Calculated density and mean nearest-neighbour distance are given here for 14 crystals of space group P6_3/m. The method is PET-OMat-S, and the program is UPET. No calculation enters the mean atomic mass. It is fixed by the composition.

| crystal | density (g/cm³) | mean atomic mass (u) | mean nearest-neighbour distance (Å) |
|---|---|---|---|
| PrH3O3 | 4.54 | 27.42 | 1.1958 |
| CeH3O3 | 4.45 | 27.31 | 1.1960 |
| LaH3O3 | 4.33 | 27.13 | 1.1996 |
| Si3N4 | 3.13 | 20.04 | 1.7442 |
| Sr3CrN3 | 4.17 | 50.98 | 2.1248 |
| Si3P4 | 2.27 | 29.74 | 2.2506 |
| V3S4 | 3.99 | 40.15 | 2.3425 |
| Si3As4 | 3.57 | 54.85 | 2.4164 |
| TlFe3S3 | 5.80 | 66.87 | 2.4456 |
| Sn3P4 | 3.80 | 68.58 | 2.5522 |
| Ge3Sb4 | 4.91 | 100.70 | 2.7453 |
| InMo3Se3 | 6.61 | 91.37 | 2.7453 |
| LaCl3 | 3.73 | 61.31 | 2.9570 |
| LaI3 | 5.21 | 129.90 | 3.2962 |

In most pairs of crystals, the one with the larger mean nearest-neighbour distance also has the higher mean atomic mass. The tendency fails for Si3N4 and PrH3O3. The mean nearest-neighbour distance is 1.7442 Å for Si3N4 and 1.1958 Å for PrH3O3. The mean atomic mass is 20.04 u for Si3N4 and 27.42 u for PrH3O3, so that of Si3N4 is lower. LaCl3 and Sn3P4 likewise run against the tendency. The mean nearest-neighbour distance of LaCl3, 2.9570 Å, is larger than that of Sn3P4, 2.5522 Å. The mean atomic mass of LaCl3, 61.31 u, is still lower than that of Sn3P4, 68.58 u. The mean nearest-neighbour distance is largest for LaI3 (3.2962 Å). It is smallest for PrH3O3 (1.1958 Å).